## Films with (100) faces that contain silicon compared by mean nearest-neighbour distance, ionisation energy, electron affinity and minimum direct gap

I run PBE calculations in GPAW 26.7.0 for 10 films with (100) faces that contain silicon, and the table shows the resulting mean nearest-neighbour distance, ionisation energy, electron affinity and minimum direct gap.

```
crystal         crystal structure    film  mean nearest-neighbour distance (Å)  ionisation energy (eV)  electron affinity (eV)  minimum direct gap (eV)
SnSiO4(100)                   I-4   5.3 Å                                1.717                   7.707                    5.21                    2.595
SiGeN2O(100)                 P2_1   4.8 Å                                1.674                   6.879                    4.31                    2.683
Si2GeN4(100)               P2_1/m  13.5 Å                                1.748                   6.821                    5.85                    1.620
SiO2(100)                    P2_1  13.1 Å                                1.603                   6.540                    4.95                    1.586
Si2C(100)                    Imm2   6.4 Å                                1.922                   5.179                    4.85                    0.531
Si3C(100)                    Fmm2  10.2 Å                                1.893                   4.953                    4.42                    0.609
Si3GeC2(100)                   C2  10.2 Å                                1.974                   4.812                    4.60                    0.214
MgSiN2(100)                Pna2_1   8.0 Å                                1.778                   4.790                    2.68                    2.176
Mg6SiGeSn(100)               Imm2   9.2 Å                                2.742                   3.782                    3.38                    0.405
BaLi2Si(100)                 Pmmn   9.3 Å                                2.783                   3.014                    2.59                    0.520
```

On the whole, the electron affinity rises with the ionisation energy: where the ionisation energy is higher, the electron affinity tends to be larger too. SiGeN2O(100) and Si2C(100) go against this: SiGeN2O(100) has the higher ionisation energy (6.879 eV against 5.179 eV), yet its electron affinity is smaller, 4.31 eV against 4.85 eV. Compare SiGeN2O(100) and Si2GeN4(100). Their ionisation energy is nearly equal, 6.879 eV against 6.821 eV, yet the electron affinity is 4.31 eV for the one and 5.85 eV for the other. The electron affinity is largest for Si2GeN4(100), at 5.85 eV, and smallest for BaLi2Si(100), at 2.59 eV.